We collect here the formation energy and mean nearest-neighbour distance of 9 crystals of space group F-43m. Each value was computed with r2SCAN using GPAW.

```
crystal     formation energy (eV/atom)  mean nearest-neighbour distance (Å)
CsKSiF6                        -3.3592                               2.0111
AuHg2Bi                         0.1948                               3.1531
TiAlPt4                        -0.3820                               2.7447
NaLuCo4O8                      -1.7688                               1.9480
LiCd2Ge                        -0.0181                               2.9306
BaSrMgTeO6                     -2.5533                               2.1202
CsRbPtI6                       -1.1103                               3.0072
Cu2AgSn                         0.1678                               2.7436
BaCaCoWO6                      -2.5044                               2.1128
```

Of the crystals listed, AuHg2Bi has the highest formation energy, at 0.1948 eV/atom. The lowest formation energy belongs to CsKSiF6, at -3.3592 eV/atom. Where the formation energy is higher, the mean nearest-neighbour distance is usually larger as well. One exception concerns Cu2AgSn and CsRbPtI6. Of the two, Cu2AgSn has the higher formation energy, at 0.1678 eV/atom compared with -1.1103 eV/atom. Its mean nearest-neighbour distance of 2.7436 Å is nevertheless smaller than the 3.0072 Å found for CsRbPtI6. The comparison of NaLuCo4O8 with BaSrMgTeO6 gives a further counterexample. Although NaLuCo4O8 has a higher formation energy than BaSrMgTeO6 (-1.7688 eV/atom against -2.5533 eV/atom), its mean nearest-neighbour distance is smaller (1.9480 Å against 2.1202 Å). The mean formation energy is -2.2755 eV/atom over the 3 crystals that contain oxygen. Over all other crystals it is -0.7512 eV/atom.